Mean nearest-neighbour distance and electron affinity for a set of films with (10-10) faces

For 15 films with (10-10) faces, the mean nearest-neighbour distance and electron affinity were calculated with r2SCAN, using the unnamed plane-wave code, and the results are collected in the following table.

| crystal | crystal structure | film | mean nearest-neighbour distance (Å) | electron affinity (eV) |
|---|---|---|---|---|
| SiO2(10-10) | P3_121 | 7.2 Å | 1.556 | 4.87 |
| AlN(10-10) | wurtzite | 8.1 Å | 1.817 | 2.72 |
| AlInCu2O4(10-10) | P-3m1 | 8.0 Å | 1.881 | 4.17 |
| MgZnO2(10-10) | R-3m | 5.2 Å | 1.911 | 2.98 |
| MgCdO2(10-10) | R-3m | 5.4 Å | 1.987 | 3.44 |
| In6PN5(10-10) | P31m | 5.5 Å | 2.121 | 4.28 |
| CdO(10-10) | wurtzite | 15.7 Å | 2.154 | 5.26 |
| ZnS(10-10) | P6_3mc | 7.8 Å | 2.216 | 3.89 |
| Ga2InP3(10-10) | P6_3mc | 6.8 Å | 2.354 | 3.84 |
| GaAs(10-10) | wurtzite | 14.0 Å | 2.423 | 3.84 |
| Zn2CdSe3(10-10) | P6_3mc | 10.6 Å | 2.454 | 4.03 |
| RbFeCl3(10-10) | P6_3/mmc | 12.2 Å | 2.644 | 3.76 |
| MgTe(10-10) | – | 7 Å, Te at the surface | 2.922 | 3.91 |
| CsIBr2(10-10) | R-3m | 14.8 Å | 2.970 | 3.97 |
| CsCaBr3(10-10) | P6_3/mmc | 13.4 Å | 3.055 | 1.46 |

No clear relation between the electron affinity and the mean nearest-neighbour distance can be seen in this table.